MACE calculations with MACE-MPA-0 give the volume per atom, shear modulus, bulk modulus and formation energy of the 11 crystals of space group Cm that contain oxygen listed here.

| crystal | volume per atom (Å³) | shear modulus (GPa) | bulk modulus (GPa) | formation energy (eV/atom) |
|---|---|---|---|---|
| Lu2SiGeO7 | 13.22 | 61.27 | 147.77 | -3.1343 |
| Y2GeSnO7 | 15.36 | 34.73 | 95.71 | -2.6738 |
| ScNb2AlO8 | 13.30 | 58.84 | 151.19 | -3.0492 |
| NaLi2C3N3O3 | 13.19 | 6.62 | 26.06 | -1.1011 |
| Li3AlGa2O6 | 10.99 | 40.99 | 84.43 | -2.1939 |
| YAs3O8 | 11.55 | 72.38 | 70.76 | -1.6916 |
| Sc2NbSbO8 | 14.14 | 53.30 | 146.17 | -2.8120 |
| Mg3Zn3Al3GaO12 | 11.03 | 50.63 | 155.32 | -2.4152 |
| CaZnCd2O4 | 15.94 | 20.06 | 87.78 | -1.6950 |
| MgSn5O6 | 18.74 | 12.98 | 40.53 | -1.5774 |
| Y2TaSbO8 | 13.52 | 70.59 | 111.61 | -2.9141 |

Bulk modulus and formation energy tend to move in opposite directions across the table. The trend does not hold for Mg3Zn3Al3GaO12 and Y2TaSbO8: with a higher bulk modulus (155.32 GPa against 111.61 GPa), Mg3Zn3Al3GaO12 has a higher formation energy (-2.4152 eV/atom against -2.9141 eV/atom).